For 10 crystals of four elements, the maximum zone-centre phonon frequency without LO shift, Debye temperature and Young's modulus below were computed with MACE-MPA-0 using MACE.

| crystal | structure | max. phonon at Γ, no LO shift (cm⁻¹) | elastic Debye temperature (K) | Young's modulus (GPa) |
|---|---|---|---|---|
| TaPb2BiO6 | Pmna | 689.2 | 276.76 | 109 |
| InCu9SnSb | P4mm | 181.8 | 261.65 | 87 |
| NiCu3Ag2Sn2 | Pm | 176.0 | 217.65 | 67 |
| ZrHfGe2O8 | C222 | 800.3 | 450.92 | 157 |
| V2Ga2CoRe3 | R3m | 242.0 | 376.44 | 253 |
| ZrHfNbN3 | Imm2 | 502.9 | 472.50 | 264 |
| Ca2LaIrO6 | R-3 | 639.1 | 386.36 | 123 |
| Hf2TaNbC4 | C2/m | 696.3 | 612.13 | 523 |
| Co3PtSi2Ge2 | Amm2 | 309.0 | 337.22 | 139 |
| Y2BiSbO7 | Imma | 798.4 | 460.92 | 191 |

The maximum zone-centre phonon frequency without LO shift ranges from 176.0 cm⁻¹ for NiCu3Ag2Sn2 to 800.3 cm⁻¹ for ZrHfGe2O8. Broadly, maximum zone-centre phonon frequency without LO shift and Debye temperature rise together, so a higher maximum zone-centre phonon frequency without LO shift usually means a higher Debye temperature. TaPb2BiO6 goes against this: its maximum zone-centre phonon frequency without LO shift is higher than that of V2Ga2CoRe3 (689.2 cm⁻¹ against 242.0 cm⁻¹), yet its Debye temperature is lower (276.76 K against 376.44 K). The same holds for ZrHfGe2O8 relative to ZrHfNbN3: with 800.3 cm⁻¹ against 502.9 cm⁻¹, ZrHfGe2O8 has the higher maximum zone-centre phonon frequency without LO shift, and its Debye temperature is nevertheless lower, at 450.92 K against 472.50 K. The 4 crystals that contain oxygen have a mean maximum zone-centre phonon frequency without LO shift of 731.8 cm⁻¹, the others one of 351.3 cm⁻¹.